# Properties of crystals that contain titanium: effective electron mass and band gap

Calculations with PBE+U, performed in SIESTA 5.4.2, provide the effective electron mass and band gap of the 6 crystals that contain titanium shown below. The calculations start from structures previously relaxed with LDA.

\begin{tabular}{lrrr}
\hline
crystal & structure & electron mass (mₑ) & band gap (eV) \\
\hline
Mg2TiGeO6 & R3 & 1.4 & 3.66 \\
TiMn2SnO6 & R3 & 1.4 & 1.46 \\
TiSiO4 & Cmmm & 0.9 & 1.52 \\
La2Ti3Ag2O10 & I4/mmm & 0.7 & 1.81 \\
Ba2ZrTiO6 & Amm2 & 0.6 & 2.93 \\
Li2TiMoO6 & R-3 & 0.6 & 1.81 \\
\hline
\end{tabular}

No clear relation between the band gap and the effective electron mass is apparent in this table.